Table of work function and density of states near the Fermi level, films with (110) faces

7 films with (110) faces are listed below with their work function and density of states near the Fermi level. All values were calculated with PBE in SIESTA. The structures used here were first relaxed with PBEsol.

| crystal | crystal structure | film | work function (eV) | DOS within 0.2 eV of the Fermi level (states/eV per atom) |
|---|---|---|---|---|
| HfTiSi2Ge2(110) | F222 | 4.3 Å | 4.35 | 0.635 |
| LaSe(110) | rock salt | 8.5 Å | 2.15 | 0.698 |
| CuAu(110) | P4/mmm | 4.0 Å | 5.00 | 0.269 |
| TiNbSi4(110) | F222 | 4.1 Å | 3.88 | 0.778 |
| CoAuSb4(110) | P2/m | 9.5 Å | 4.40 | 0.367 |
| Fe3Ni2(110) | C2/m | 3.7 Å | 4.15 | 1.027 |
| Hf(110) | fcc | 4.7 Å | 2.85 | 1.392 |

In most cases, the density of states near the Fermi level is lower where the work function is larger. Compare Fe3Ni2(110) and LaSe(110): work function 4.15 eV against 2.15 eV, density of states near the Fermi level 1.027 states/eV per atom against 0.698 states/eV per atom. Despite the larger work function, Fe3Ni2(110) has the higher density of states near the Fermi level. For Hf(110) the density of states near the Fermi level is 1.392 states/eV per atom, the highest density of states near the Fermi level listed. For CuAu(110) it is 0.269 states/eV per atom, the lowest density of states near the Fermi level listed.